This page gives calculated minimum optical phonon frequency, maximum zone-centre phonon frequency without LO shift and volume per atom for 14 crystals that contain silicon. The calculations were done in the unnamed plane-wave code at the HSE06 level.

| crystal | min. optical phonon at Γ (cm⁻¹) | max. phonon at Γ, no LO shift (cm⁻¹) | volume per atom (Å³) |
|---|---|---|---|
| Pd3PtSi8 (Pm-3m) | 57 | 384.45 | 15.882 |
| BaSi2 (CdI2 type) | 140 | 411.40 | 25.407 |
| ZrNi6Si4 (P-6m2) | 123 | 422.83 | 11.963 |
| TiSi (NiAs type) | 174 | 437.95 | 14.668 |
| NbSi2 (Fddd) | 204 | 443.32 | 14.536 |
| CdCu2SiSe2S2 (Fmm2) | 55 | 479.64 | 21.028 |
| VSi2 (Fddd) | 214 | 507.85 | 12.402 |
| Cu2SiS3 (Cmc2_1) | 65 | 572.78 | 17.857 |
| VCo2Si2 (I4/mmm) | 128 | 587.18 | 11.912 |
| La2CdSiO6 (R-3) | 94 | 739.76 | 12.269 |
| SiC (P3m1) | 171 | 958.36 | 10.281 |
| SiGeSn2O8 (I-4m2) | 111 | 972.99 | 10.936 |
| SiC (R3m) | 103 | 978.85 | 10.280 |
| Hf2SiGeO8 (I-4m2) | 137 | 992.87 | 11.206 |

There is a rough trend that the maximum zone-centre phonon frequency without LO shift is lower where the volume per atom is larger. Cu2SiS3 and ZrNi6Si4 go the other way. Although the volume per atom of Cu2SiS3 (17.857 Å³) is larger than that of ZrNi6Si4 (11.963 Å³), the maximum zone-centre phonon frequency without LO shift of Cu2SiS3 (572.78 cm⁻¹) is higher than that of ZrNi6Si4 (422.83 cm⁻¹). In terms of volume per atom, SiC (R3m) sits at the low end with 10.280 Å³ and BaSi2 at the high end with 25.407 Å³.